**Densities of states near the Fermi level of crystals of space group Amm2**

For 15 crystals of space group Amm2, we calculate the densities of states near the Fermi level with AM05, running the calculations in SIESTA, and collect the results in the table below. The atomic positions and cell shapes are relaxed beforehand with PBEsol. The formula alone fixes the mean atomic mass, so this column is not a computed result.

| crystal | DOS within 0.2 eV of the Fermi level (states/eV per atom) | mean atomic mass (u) |
|---|---|---|
| SrCaRu2O6 | 0.68 | 42.58 |
| RuWO5 | 0.25 | 52.13 |
| BaSrRu2O6 | 0.60 | 52.31 |
| HfTiSi4 | 0.23 | 56.45 |
| AlFe3Ni3Sb | 0.82 | 61.54 |
| Zr3HfCN3 | 0.26 | 63.27 |
| Fe3CoNiPd | 0.86 | 65.26 |
| ZrMnNi2 | 0.78 | 65.89 |
| Mn5FeSn2 | 0.88 | 70.99 |
| WMoSi3Ge | 0.11 | 72.78 |
| TaNbB2 | 0.22 | 73.87 |
| Ni3Ag3Sn2 | 0.57 | 92.14 |
| HfTiGe2 | 0.44 | 92.90 |
| Ba2SiGe | 0.33 | 93.84 |
| Co3Rh3W2 | 0.82 | 106.65 |

Knowing the mean atomic mass of a crystal here tells us little about its density of states near the Fermi level. The highest density of states near the Fermi level belongs to Mn5FeSn2 (0.88 states/eV per atom) and the lowest to WMoSi3Ge (0.11 states/eV per atom). Among the crystals, 3 contain iron. Their mean density of states near the Fermi level is 0.85 states/eV per atom, against 0.44 states/eV per atom for all the others.